### The electron affinity, ionisation energy and minimum direct gap of films with (110) faces

The entries of the following table give the electron affinity, ionisation energy and minimum direct gap of 11 films with (110) faces, as computed with PBEsol in ABINIT 10.8.3. The crystal structures used here had been relaxed beforehand with PBE.

```
crystal         crystal structure                     film  electron affinity (eV)  ionisation energy (eV)  minimum direct gap (eV)
SiS2(110)                       –   14 Å, S at the surface                     4.3                    6.78                     2.47
KNa2Cl3(110)                    –   8 Å, Na at the surface                     2.6                    6.05                     3.41
Si7Te2S12(110)                  –  14 Å, Te at the surface                     4.2                    5.80                     1.67
AlP(110)              zinc blende                   17.5 Å                     4.6                    5.70                     1.49
Hg3TeS2(110)                    –    7 Å, S at the surface                     5.3                    5.64                     0.32
BP(110)               zinc blende                   11.3 Å                     5.4                    5.56                     1.04
KCl(110)                        –    8 Å, K at the surface                     1.4                    5.54                     4.13
Hg3TeSe2(110)                   –   7 Å, Se at the surface                     5.0                    5.43                     0.47
GaP(110)              zinc blende                    9.7 Å                     4.4                    5.34                     1.64
Rb2KCl3(110)                    –   8 Å, Rb at the surface                     1.2                    5.32                     4.14
HgTe(110)                       –   7 Å, Te at the surface                     4.3                    5.00                     0.69
```

In these crystals, a larger electron affinity generally goes along with a smaller minimum direct gap. A counterexample is provided by AlP(110), whose electron affinity of 4.6 eV is larger than the 4.3 eV of HgTe(110), while its minimum direct gap of 1.49 eV is larger than that of HgTe(110), which is 0.69 eV. The two ends of the range in minimum direct gap are marked by Rb2KCl3(110), with 4.14 eV, and by Hg3TeS2(110), with 0.32 eV. For the 3 crystals that contain potassium, the minimum direct gap averages 3.89 eV. The remaining entries average 1.22 eV.